## Computed density and lattice parameter a in crystals of space group P-62m that contain palladium

The table below lists the density and lattice parameter a of 6 crystals of space group P-62m that contain palladium, which I calculated with PBE in the unnamed plane-wave code. The mean atomic mass was not a result of the calculations but followed from the formula.

| crystal | density (g/cm³) | mean atomic mass (u) | a (Å) |
|---|---|---|---|
| Mn3Pd3AsP2 | 7.65 | 69.0 | 6.48 |
| TiPdGe | 7.92 | 75.6 | 6.65 |
| Co2NiPdP2 | 8.08 | 57.5 | 6.14 |
| LaInPd | 8.12 | 120.0 | 7.76 |
| NiPdSi | 8.37 | 64.4 | 6.15 |
| PdPtSi | 12.40 | 109.9 | 6.46 |

Crystals with a larger lattice parameter a mostly had a higher mean atomic mass as well. Mn3Pd3AsP2 and PdPtSi did not fit this. The lattice parameter a of Mn3Pd3AsP2 was larger (6.48 Å against 6.46 Å), but its mean atomic mass was lower, 69.0 u against 109.9 u. Mn3Pd3AsP2 and PdPtSi had nearly the same lattice parameter a (6.48 Å and 6.46 Å) but clearly different mean atomic mass: 69.0 u against 109.9 u.